## Table of band gap and electron affinity for films that contain tellurium

Calculations with revPBE, run in SIESTA, provide the band gap and electron affinity of the 11 films that contain tellurium below. The crystal structures come from an earlier relaxation with a different method, PBEsol.

```
crystal          crystal structure    film  band gap (eV)  electron affinity (eV)
CdHgTeS(11-20)                 R3m   4.4 Å          2.110                    3.25
AgInTe2(11-20)                 R3m   4.4 Å          0.821                    3.62
Mg6Te5Se(10-10)              P-3m1   7.1 Å          1.127                    2.77
Pb5Te3Se2(010)                C2/m   6.3 Å          1.146                    3.11
ZnHgTeSe(11-20)                R3m   6.5 Å          1.424                    3.78
Ag2Te(010)                  P2_1/c   6.6 Å          0.579                    4.05
Ge2Sb2Te5(010)                  Cm   6.0 Å          0.478                    3.62
MnCdTe2(11-20)               P-3m1   4.1 Å          0.661                    4.38
Cd3TeSeS(11-20)               P3m1   6.5 Å          1.851                    3.59
Pb4TeSe3(100)                 C2/m   7.1 Å          0.326                    4.58
GeTe(11-20)                    R3m  12.5 Å          0.631                    3.81
```

In most pairs of crystals, the one with the larger band gap has the smaller electron affinity. Compared with Ge2Sb2Te5(010), MnCdTe2(11-20) has a larger band gap (0.661 eV against 0.478 eV) and still an electron affinity that is larger (4.38 eV against 3.62 eV). Pb4TeSe3(100) shows the largest electron affinity in the table, at 4.58 eV, while Mg6Te5Se(10-10) shows the smallest electron affinity, at 2.77 eV.